**Crystals of three elements: calculated densities of states near the Fermi level**

The table below lists the densities of states near the Fermi level of 11 crystals of three elements, which I calculated with PBE in SIESTA 5.4.2. I derived the mean atomic mass from each formula. It is not an output of the calculations.

| crystal | structure | mean atomic mass (u) | DOS within 0.2 eV of the Fermi level (states/eV per atom) |
|---|---|---|---|
| Ti4CN3 | P4/mmm | 31 | 0.40 |
| ZrNb2N3 | I4/mmm | 53 | 0.43 |
| HfTi3Si4 | Pmmm | 54 | 0.55 |
| AlIn2P3 | P-3m1 | 58 | 0.48 |
| TaNb3N4 | R-3m | 64 | 0.46 |
| Zn5Ni4Ag | P4/mmm | 67 | 0.40 |
| HfNbN2 | P-6m2 | 75 | 0.35 |
| CoAuSi2 | Pmc2_1 | 78 | 0.33 |
| NiPdGe | P4/nmm | 79 | 0.18 |
| HfWN2 | P-3m1 | 98 | 0.22 |
| TaNb3Bi4 | Pmm2 | 162 | 0.29 |

Of all entries, HfTi3Si4 shows the highest density of states near the Fermi level (0.55 states/eV per atom), while NiPdGe shows the lowest density of states near the Fermi level (0.18 states/eV per atom). Sorting the table by density of states near the Fermi level puts most crystals in roughly the reverse order by mean atomic mass, so a higher density of states near the Fermi level usually means a lower mean atomic mass. Not every crystal fits. Compared with Ti4CN3, AlIn2P3 has a higher density of states near the Fermi level (0.48 states/eV per atom versus 0.40 states/eV per atom) but a higher mean atomic mass (58 u versus 31 u).